The table lists the electron affinity and band gap of 6 films with (11-20) faces, which we calculate with PBEsol in Quantum ESPRESSO.

```json
[
  {"crystal": "KZnP(11-20)", "crystal structure": "–", "film": "8 Å, K at the surface", "electron affinity (eV)": 2.4, "band gap (eV)": 1.4},
  {"crystal": "CaMgS2(11-20)", "crystal structure": "R-3m", "film": "5.7 Å", "electron affinity (eV)": 2.8, "band gap (eV)": 1.5},
  {"crystal": "GaIn4As4P(11-20)", "crystal structure": "R3m", "film": "4.2 Å", "electron affinity (eV)": 3.7, "band gap (eV)": 1.5},
  {"crystal": "In2AsN(11-20)", "crystal structure": "P3m1", "film": "3.9 Å", "electron affinity (eV)": 3.8, "band gap (eV)": 1.4},
  {"crystal": "Pb5Te2Se2S(11-20)", "crystal structure": "R3m", "film": "8.8 Å", "electron affinity (eV)": 3.8, "band gap (eV)": 1.0},
  {"crystal": "Al2InP3(11-20)", "crystal structure": "P3m1", "film": "5.9 Å", "electron affinity (eV)": 5.0, "band gap (eV)": 0.5}
]
```

The table shows a tendency for the band gap to decrease as the electron affinity increases. A comparison of GaIn4As4P(11-20) and KZnP(11-20) runs against this tendency. GaIn4As4P(11-20) has the larger electron affinity of the two (3.7 eV against 2.4 eV), while its band gap (1.5 eV) is larger than that of KZnP(11-20) (1.4 eV).